We ran r2SCAN+rVV10 calculations in the unnamed code for 13 point defects in crystals that contain fluorine. The table shows the resulting maximum atomic spin moment, maximum gap near the Fermi level and change in volume per atom.

```
crystal   crystal structure                                                              defect  max. spin moment of an atom (μB)  max. gap near the Fermi level (eV)  change in volume (%)
MgCrF6                  R-3                                          Fe-doped, cell of 32 atoms                               3.5                               1.495                  −0.2
CrF2                 P2_1/c                    12.5% O, −1.2% biaxial strain in the (100) plane                               3.1                               0.591                  −5.7
MnNiF6                  R-3                                          Mg-doped, cell of 32 atoms                               2.6                               1.424                   1.0
CuHClF                  R3m  Co-doped, −1% biaxial strain in the (0001) plane, cell of 32 atoms                               1.8                               0.757                  −1.6
NiSnF6                  R-3                                          Pt-doped, cell of 32 atoms                               1.8                               2.217                  −1.8
Ba2CuO2F               R-3m                                          Ni-doped, cell of 42 atoms                               0.8                               1.276                  −0.3
H4NF                 P6_3mc                                                             12.5% O                               0.7                               2.975                   0.3
LiAuF6                  R-3                                          Ni-doped, cell of 32 atoms                               0.4                               1.773                  −2.6
RbCOF3               P2_1/c                                           N-doped, cell of 24 atoms                               0.4                               3.696                   1.1
CaF2               fluorite                                          Bi-doped, cell of 24 atoms                               0.3                               5.887                   4.2
Cs2YAgF6              Fm-3m                                          Cd-doped, cell of 40 atoms                               0.2                               2.631                   1.4
KSrCO3F               P-6m2                                           P-doped, cell of 42 atoms                               0.2                               2.057                   4.2
Li2TiF6            P4_2/mnm                                          Bi-doped, cell of 36 atoms                               0.1                               1.996                   4.4
```

Fe-doped MgCrF6 has the largest maximum atomic spin moment in the table, with 3.5 μB. Bi-doped Li2TiF6 has the smallest maximum atomic spin moment, with 0.1 μB. As a rule, a larger maximum atomic spin moment comes with a smaller change in volume per atom. There may be exceptions. The trend is not strict. For Mg-doped MnNiF6 the maximum atomic spin moment is 2.6 μB, for Ni-doped LiAuF6 it is 0.4 μB. So Mg-doped MnNiF6 has the larger maximum atomic spin moment. But the change in volume per atom of Mg-doped MnNiF6 (1.0 %) is larger than that of Ni-doped LiAuF6 (−2.6 %). Fe-doped MgCrF6 and Pt-doped NiSnF6 are also an exception. Fe-doped MgCrF6 has the larger maximum atomic spin moment (3.5 μB against 1.8 μB). But its change in volume per atom is larger: −0.2 % against −1.8 %.